Table of formation energy and density of states near the Fermi level for crystals that contain indium

I ran AM05 calculations in Quantum ESPRESSO for 6 crystals that contain indium, and the table gives their formation energy and density of states near the Fermi level. The mean atomic mass is fixed by the formula of each crystal, so it is not an output of the calculations.

```
crystal           mean atomic mass (u)  formation energy (eV/atom)  DOS within 0.2 eV of the Fermi level (states/eV per atom)
LiInO (P4/mmm)                      46                       −1.07                                                        0.2
LiInSe (P4/mmm)                     67                       −0.47                                                        0.3
TiInFeCo (F-43m)                    69                       −0.20                                                        0.3
InAgO (P4/mmm)                      80                       −0.19                                                        0.2
InHgO (P4/mmm)                     110                       −0.08                                                        0.4
InAuO (P4/mmm)                     109                        0.08                                                        0.3
```

In this set, InAuO has the highest formation energy and LiInO the lowest formation energy, with values of 0.08 eV/atom and −1.07 eV/atom. The mean atomic mass and the formation energy tend to move together in this set: crystals with a higher mean atomic mass usually have a higher formation energy. The tendency does not hold for InHgO and InAuO. With 110 u against 109 u, InHgO has the higher mean atomic mass, but its formation energy, −0.08 eV/atom, is lower than that of InAuO, 0.08 eV/atom.